## Survey of crystals that contain cobalt: formation energy, volume per atom and density

This table gives calculated formation energy, volume per atom and density for 8 crystals that contain cobalt. The method is PBE, and the program is GPAW. The column of mean atomic masses is derived from the formulas rather than computed.

\begin{tabular}{lrrrrr}
\hline
crystal & structure & formation energy (eV/atom) & volume per atom (Å³) & mean atomic mass (u) & density (g/cm³) \\
\hline
MgCoF4 & Cmmm & -2.5972 & 11.759 & 27 & 3.748 \\
AlCoAgAs & Pm & -0.0466 & 15.679 & 67 & 7.114 \\
Zr3Co2WSi3 & Amm2 & -0.7428 & 15.549 & 73 & 7.827 \\
MnCoNi2 & F-43m & 0.0683 & 11.574 & 58 & 8.295 \\
Fe5Co2Ni2Pd & P4/mmm & 0.0185 & 12.078 & 62 & 8.536 \\
FeCo2Ni & C2/m & 0.0003 & 11.184 & 58 & 8.627 \\
NbCoRuMo & Pmmm & -0.0301 & 14.426 & 87 & 10.039 \\
MnCoNiPb & F-43m & 0.2168 & 14.610 & 95 & 10.791 \\
\hline
\end{tabular}

As a rule, though not without exceptions, a larger volume per atom goes with a higher mean atomic mass in this table. AlCoAgAs and NbCoRuMo go against the tendency. With 15.679 Å³ against 14.426 Å³, the volume per atom of AlCoAgAs is larger, while its mean atomic mass, 67 u, is lower than that of NbCoRuMo, 87 u. The volume per atom ranges from 11.184 Å³ for FeCo2Ni to 15.679 Å³ for AlCoAgAs.

As a rule, PBE gives slightly large volumes and hence slightly low densities.